Calculations with LDA in PySCF supplied the minimum direct gaps shown below for 7 crystals that contain lanthanum. Before these calculations, the structures were relaxed with PBE. The mean atomic mass is not a calculated result but follows directly from the formula.

\begin{tabular}{lrr}
\hline
crystal & mean atomic mass (u) & minimum direct gap (eV) \\
\hline
Cs3La3Si2I4 (Cc) & 115 & 0.484 \\
Cs3La3Si2Br4 (Cc) & 99 & 0.524 \\
Cs3La3Si2Cl4 (Cc) & 84 & 0.583 \\
LiLaO2 (P3m1) & 44 & 1.885 \\
LaAlO3 (P6\_3/mmc) & 43 & 3.211 \\
LaAlO3 (R-3c) & 43 & 3.958 \\
LaAlO3 (I4/mcm) & 43 & 3.408 \\
\hline
\end{tabular}

There is a general tendency for the minimum direct gap to be smaller in crystals with a higher mean atomic mass. Among the entries, 3 crystals contain aluminium. Their mean minimum direct gap is 3.526 eV, while that of the others is 0.869 eV.